## Status of the band gap, formation energy and mean nearest-neighbour distance calculations for crystals of space group Fddd

I have now computed band gap, formation energy and mean nearest-neighbour distance for 9 crystals of space group Fddd with PBEsol, running VASP, and the results are collected in the following table. I list the mean atomic mass for reference. It comes from the chemical formula, not from the calculations.

```
crystal    mean atomic mass (u)  band gap (eV)  formation energy (eV/atom)  mean nearest-neighbour distance (Å)
Na2SO4                       20            5.1                      -1.911                                 1.73
MgMn2O4                      28            0.9                      -2.035                                 1.91
Ag2SO4                       45            1.1                      -0.910                                 1.72
Rb2Pd3S4                     69            1.2                      -0.771                                 2.59
WSi2                         80            0.0                      -0.326                                 2.58
Rb2Pd3Se4                    90            0.9                      -0.709                                 2.71
Cs2Pd3Se4                   100            1.0                      -0.746                                 2.74
Rb2Pd3Te4                   111            0.4                      -0.614                                 2.87
AgAuSe                      128            0.0                       0.027                                 2.54
```

- As far as I can see, the band gap tends to run against the formation energy: where the formation energy is higher, the band gap is usually smaller.
- The trend does not hold for Rb2Pd3S4 and MgMn2O4. Although the formation energy of Rb2Pd3S4 is higher (-0.771 eV/atom compared with -2.035 eV/atom), its band gap of 1.2 eV is larger than the 0.9 eV of MgMn2O4.
- The 3 crystals that contain sulfur have a mean band gap of 2.5 eV, while the others average 0.5 eV.
- The band gap drops steadily along Rb2Pd3S4 1.2 eV, Rb2Pd3Se4 0.9 eV, Rb2Pd3Te4 0.4 eV, where one element is replaced by the next one down its group.